Band gap, ionisation energy and energy above the bulk of sheets that contain selenium: calculated values

For 8 sheets that contain selenium, the band gap, ionisation energy and energy above the bulk were computed with LDA in CP2K 2026.2, and the results appear in the table.

```
crystal            form  band gap (eV)  ionisation energy (eV)  energy above the bulk (J/m²)
GeSnSe2S2  single layer            0.2                   5.905                          0.20
GeSn3Se8       2 layers            0.3                   5.967                          0.24
Bi2Se2S        3 layers            0.3                   5.606                          0.27
SnSe2          4 layers            0.4                   5.881                          0.22
InBiSe3    single layer            0.4                   5.734                          0.23
Bi4Se5S        2 layers            0.4                   5.688                          0.28
Mo2Te3Se       2 layers            0.8                   4.680                          0.25
Al2TeSe        2 layers            1.4                   5.398                          0.15
```

Crystals with a higher ionisation energy mostly had a smaller band gap. A counterexample came from SnSe2 and Bi2Se2S: with 5.881 eV the ionisation energy of SnSe2 was higher than the 5.606 eV of Bi2Se2S, but its band gap of 0.4 eV was larger than 0.3 eV. The largest band gap belonged to Al2TeSe (1.4 eV), the smallest to GeSnSe2S2 (0.2 eV). For the 3 crystals that contain sulfur, the average band gap was 0.3 eV. The remaining crystals averaged 0.7 eV.